For 10 crystals of three elements, the mean nearest-neighbour distance, effective electron mass and formation energy were calculated with PBEsol in GPAW and are given in the table.

```
crystal	mean nearest-neighbour distance (Å)	electron mass (mₑ)	formation energy (eV/atom)
NaYF4 (R-3m)	2.2432	0.563	-3.670
BaTiO3 (Amm2)	2.0761	0.680	-3.186
HfSnO4 (P2_12_12)	2.0341	0.372	-2.620
Cs2BrCl (Heusler)	3.6043	0.316	-1.954
Cs5RbBr6 (P-3m1)	3.5619	0.367	-1.906
BaTeO4 (I4_1/a)	1.9776	0.482	-1.804
Ba3Te2Se (P3m1)	3.3916	0.517	-1.799
AlInS3 (C2/m)	2.3991	0.147	-0.802
ZnIn2S4 (spinel)	2.4310	0.121	-0.671
Cu4BrCl3 (P-43m)	2.3159	0.178	-0.397
```

Of all entries, BaTiO3 has the largest effective electron mass, at 0.680 mₑ, and ZnIn2S4 the smallest, at 0.121 mₑ. Effective electron mass and formation energy tend to move in opposite directions in this table. Ba3Te2Se goes against this: its effective electron mass is larger than that of Cs2BrCl (0.517 mₑ against 0.316 mₑ), yet its formation energy is higher (-1.799 eV/atom against -1.954 eV/atom). The 3 crystals that contain barium have a mean effective electron mass of 0.560 mₑ, the others one of 0.295 mₑ.